Computed change in volume per atom and distance to the site's neighbours of point defects in crystals that contain sulfur

The table lists 10 point defects in crystals that contain sulfur with their change in volume per atom and distance to the site's neighbours. We calculated these values with PET-OMat-S, using UPET 0.3.1.

| crystal | crystal structure | defect | change in volume (%) | mean distance to neighbours (Å) |
|---|---|---|---|---|
| La2SO2 | P-3m1 | Y-doped, cell of 30 atoms | -1.356 | 2.3013 |
| ZnHgS2 | P6_3mc | Ga-doped, cell of 32 atoms | -1.492 | 2.3395 |
| CdHgS2 | R3m | Ga-doped, cell of 28 atoms | -1.467 | 2.3410 |
| HgS | P6_3mc | 5.56% Ga | -1.015 | 2.3580 |
| Cd3HgS4 | P-43m | Au-doped, cell of 32 atoms | -0.594 | 2.5006 |
| MgZn2Cd3S6 | P3m1 | In-doped, cell of 36 atoms | 0.038 | 2.5099 |
| Cd3SeS2 | P3m1 | As-doped, cell of 36 atoms | 0.159 | 2.5900 |
| NiS | NiAs type | 8.33% Au | 3.561 | 2.5944 |
| TiSn3S8 | R-3m | 6.25% I | 4.013 | 3.0292 |
| Sr2SeS | P4/mmm | Sb-doped, cell of 32 atoms | 1.992 | 3.1692 |

The distance to the site's neighbours spans from 2.3013 Å for Y-doped La2SO2 to 3.1692 Å for Sb-doped Sr2SeS. In most cases, the crystals with a larger change in volume per atom also have a larger distance to the site's neighbours. An exception appears for Y-doped La2SO2 and Ga-doped ZnHgS2. Their changes in volume per atom are -1.356 % and -1.492 %, so the change in volume per atom of Y-doped La2SO2 is larger. Their distances to the site's neighbours are 2.3013 Å and 2.3395 Å, so the distance to the site's neighbours of Y-doped La2SO2 is smaller. The mean distance to the site's neighbours is 2.3848 Å over the 4 crystals that contain mercury. It is 2.6990 Å over the remaining crystals.